**The band gap and volume per atom of crystals that contain sulfur**

For a first look at crystals that contain sulfur, the table shows the band gap and volume per atom of 11 of them, as calculated with PBE in VASP.

```
crystal,structure,band gap (eV),volume per atom (Å³)
HfSO5,Pnma,4.190,16.049
LiScS2,R3m,1.923,23.384
Zn3HgSeS3,P3m1,0.735,22.626
Ag3SI,Pm-3m,0.639,24.860
Ag3Bi2SbS6,P-3m1,0.236,22.179
KFe2S6,Fd-3m,0.000,20.745
Sc4Se3S,Pm-3m,0.000,19.902
Bi2CS,Cm,0.000,21.885
Au6TeSCl2,C2,0.000,23.907
Hg4Te2SeS,R3m,0.000,32.783
CuPb2S3,P-6,0.000,29.601
```

The volume per atom does not follow the band gap in any clear way for these crystals. Of all the crystals in the table, Hg4Te2SeS has the largest volume per atom, 32.783 Å³, and HfSO5 has the smallest, 16.049 Å³. Calculations of this kind say nothing about whether each of these crystals can be made, and some of them exist only on paper.